### Computed shear modulus and minimum optical phonon frequency for a set of crystals that contain sulfur

The following table reports calculated shear modulus and minimum optical phonon frequency for 13 crystals that contain sulfur, obtained with PET-OMat-S in UPET.

\begin{tabular}{lrrr}
\hline
crystal & structure & shear modulus (GPa) & min. optical phonon at Γ (cm⁻¹) \\
\hline
LaCrSO2 & P4/mmm & 68.31 & -192.28 \\
TiNbS4 & P2\_1/c & 48.00 & 41.39 \\
Ti2NiSe2S2 & Cm & 45.57 & 102.98 \\
Mg3PbS4 & Pm-3m & 40.26 & 67.96 \\
Zn6TeSe3S2 & Cm & 27.25 & 45.32 \\
Sr3Nb2S7 & C2/m & 26.31 & -28.14 \\
Sr2CdMoS6 & I4/m & 18.03 & -111.89 \\
NbCu3Te2S2 & Cmm2 & 17.42 & 38.49 \\
Mn2CdHgS4 & P3m1 & 16.98 & 25.52 \\
Al2Se2S & Imm2 & 16.97 & 70.81 \\
MgCd3Se2S2 & Cm & 16.39 & 38.43 \\
Cd5Te2S3 & I-4m2 & 15.48 & 29.71 \\
KMnP2S7 & C2 & 7.20 & 20.03 \\
\hline
\end{tabular}

With a minimum optical phonon frequency of 102.98 cm⁻¹, Ti2NiSe2S2 stands at the upper end of the range, while LaCrSO2, at -192.28 cm⁻¹, marks the lower end. Within this set, the shear modulus and the minimum optical phonon frequency show no clear relation to each other. The 4 crystals that contain selenium have a mean minimum optical phonon frequency of 64.39 cm⁻¹, compared with -12.13 cm⁻¹ for the remaining crystals. In the table of phonon frequencies, negative entries denote imaginary frequencies, which indicate that the structure is not stable in this form.